## Change in volume per atom, gap between filled and empty levels, distance to the site's neighbours and maximum atomic spin moment across a set of point defects in crystals that contain tantalum

This section collects the change in volume per atom, gap between filled and empty levels, distance to the site's neighbours and maximum atomic spin moment of 7 point defects in crystals that contain tantalum. Every value was obtained from r2SCAN+D3(BJ)-ATM calculations carried out in the unnamed code.

```
crystal    crystal structure                      defect  change in volume (%)  gap between filled and empty levels (eV)  mean distance to neighbours (Å)  max. spin moment of an atom (μB)
Ca2Ta2O7               Fd-3m   P-doped, cell of 44 atoms                 3.114                                       0.5                             2.37                               0.5
LaTaO4                Cmc2_1  Sn-doped, cell of 24 atoms                -0.136                                       0.8                             2.05                               0.7
LiTaO3                   R3c                    12.5% Ga                -0.320                                       0.7                             1.97                               0.6
YTaO4                   C2/c                    12.5% Mo                -0.054                                       0.9                             1.87                               0.5
Ba2LaTaO6                R-3   P-doped, cell of 30 atoms                 3.785                                       0.3                             2.57                               0.5
Ta2O5                   Pmmn                        5% C                 1.349                                       0.8                             2.16                               0.0
Ta3S5                     P1                      10% Cl                 1.616                                       0.0                             2.54                               0.5
```

Of the crystals listed, YTaO4 with 12.5% Mo has the largest gap between filled and empty levels (0.9 eV), while the smallest gap between filled and empty levels belongs to Ta3S5 with 10% Cl (0.0 eV). Sorting the crystals by distance to the site's neighbours reveals a general tendency for the gap between filled and empty levels to be smaller where the distance to the site's neighbours is larger. The trend does not hold for every pair. For Ta2O5 with 5% C the distance to the site's neighbours is 2.16 Å, larger than the 1.97 Å of LiTaO3 with 12.5% Ga, but the gap between filled and empty levels of Ta2O5 with 5% C is 0.8 eV, which is larger than the 0.7 eV found for LiTaO3 with 12.5% Ga.